# Data set: crystals with the zinc-blende structure and their shortest interatomic distance and volume per atom

The shortest interatomic distance and volume per atom of 15 crystals with the zinc-blende structure are given below. These values come from calculations with r2SCAN in the unnamed code.

```
crystal  shortest distance (Å)  volume per atom (Å³)
PbTe                     3.154                  48.3
InSb                     2.840                  35.2
YP                       2.723                  31.1
HgSe                     2.678                  29.6
AlSb                     2.675                  29.5
NaCl                     2.675                  29.4
CuI                      2.608                  27.3
AlAs                     2.459                  22.9
GaAs                     2.453                  22.7
ZnSe                     2.453                  22.7
AlP                      2.372                  20.6
GaP                      2.360                  20.2
InN                      2.165                  15.6
BP                       1.964                  11.7
BN                       1.563                   5.9
```

Of all the crystals, PbTe has the largest shortest interatomic distance, with 3.154 Å. At the other end stands BN, with 1.563 Å. Take BP 1.964 Å, AlP 2.372 Å, GaP 2.360 Å. From one member to the next, a single element is replaced by the one below it in its group. The shortest interatomic distance rises at some steps and falls at others.